The change in volume per atom, maximum gap near the Fermi level and maximum atomic spin moment shown for the following 9 gold-doped crystals were obtained by calculation, with PBEsol as the method and the unnamed code as the code.

| crystal | crystal structure | defect | change in volume (%) | max. gap near the Fermi level (eV) | max. spin moment of an atom (μB) |
|---|---|---|---|---|---|
| Si2N2O | Cmc2_1 | Au-doped, cell of 40 atoms | 1.3 | 3.3 | 0.225 |
| ZnO | wurtzite | Au-doped, cell of 36 atoms | 1.5 | 0.5 | 0.231 |
| HfSiO4 | I4_1/amd | Au-doped, cell of 48 atoms | 0.0 | 3.7 | 0.308 |
| MgTiGeO5 | Amm2 | Au-doped, cell of 48 atoms | 1.9 | 1.4 | 0.378 |
| ZnAlGaO4 | Imma | Au-doped, cell of 28 atoms | 3.0 | 1.3 | 0.378 |
| Mg2ZnO3 | P2/m | Au-doped, cell of 48 atoms | 2.0 | 0.8 | 0.406 |
| BeO | P4_2/mnm | Au-doped, cell of 64 atoms | 3.5 | 3.7 | 0.418 |
| SiO2 | rutile | Au-doped, cell of 48 atoms | 3.6 | 2.9 | 0.436 |
| MgGeO3 | R-3 | Au-doped, cell of 40 atoms | 2.5 | 1.5 | 0.472 |

The change in volume per atom ranges from 0.0 % for Au-doped HfSiO4 to 3.6 % for Au-doped SiO2. In most cases, a crystal whose change in volume per atom is larger also has a larger maximum atomic spin moment. Compare Au-doped BeO with Au-doped MgGeO3: the change in volume per atom is 3.5 % for Au-doped BeO and 2.5 % for Au-doped MgGeO3, so Au-doped BeO has the larger change in volume per atom. Its maximum atomic spin moment, however, is smaller, 0.418 μB against 0.472 μB.